Crystals of space group Cm: calculated band gaps

Listed here are 14 crystals of space group Cm together with their band gaps, as calculated in VASP at the r2SCAN+D3(BJ) level. The geometries come from an earlier relaxation with PBEsol. The mean atomic mass column is derived from the formula, not from the calculations.

```
crystal      band gap (eV)  mean atomic mass (u)
AlGaO3                 4.0                    29
In2SiGeO7              3.2                    40
Al5As3P2               1.8                    42
Al2GaAsP2              1.8                    43
GaInO3                 1.8                    47
Zn5SeS4                2.5                    53
CdGe2SnN4              0.5                    54
Ga5As3P2               1.5                    64
Ga2In4As3N3            0.0                    72
GaAlSb2                0.7                    85
In5As3P2               0.5                    86
MgZnTe2                2.1                    86
Al2In3Sb5              0.7                   101
GaInSb2                0.0                   107
```

- Along the series Al5As3P2 1.8 eV, Ga5As3P2 1.5 eV, In5As3P2 0.5 eV, in which one element is replaced by the next down its group, the band gap falls at each step.
- As a rule, though not always, a larger band gap comes with a lower mean atomic mass.
- Compare MgZnTe2 and CdGe2SnN4: the band gap is larger for MgZnTe2 (2.1 eV as opposed to 0.5 eV), yet the mean atomic mass of MgZnTe2 is higher, at 86 u against 54 u.
- Crystals that contain oxygen, of which there are 3, have a mean band gap of 3.0 eV. The rest average 1.1 eV.